# Table of crystals of space group I-4 that contain phosphorus with band gap, density and volume per atom

The band gap, density and volume per atom of 11 crystals of space group I-4 that contain phosphorus are given below. Each value is a calculated result. The calculations used PBEsol in SIESTA.

| crystal | band gap (eV) | density (g/cm³) | volume per atom (Å³) |
|---|---|---|---|
| BPO4 | 7.52 | 2.9 | 10.2 |
| LaPS4 | 1.28 | 4.0 | 20.8 |
| Mg2SiGeP4 | 1.34 | 2.6 | 21.7 |
| YPS4 | 1.31 | 3.1 | 21.9 |
| Ca2TiGeP4 | 0.00 | 3.0 | 22.5 |
| Cd2SiSnP4 | 1.23 | 4.5 | 23.0 |
| BiPS4 | 0.86 | 4.4 | 23.1 |
| Ca2SiSnP4 | 1.14 | 3.1 | 23.3 |
| SiSnPb2P4 | 0.28 | 5.9 | 24.1 |
| NbPS4 | 0.00 | 2.9 | 24.5 |
| AlPSe4 | 1.01 | 4.0 | 25.7 |

Crystals with a larger volume per atom mostly have a smaller band gap. This is a tendency, not a strict rule. Compare AlPSe4 with Ca2TiGeP4. The volume per atom is larger for AlPSe4, at 25.7 Å³ against 22.5 Å³. The band gap of AlPSe4, 1.01 eV, is nevertheless larger than that of Ca2TiGeP4, 0.00 eV.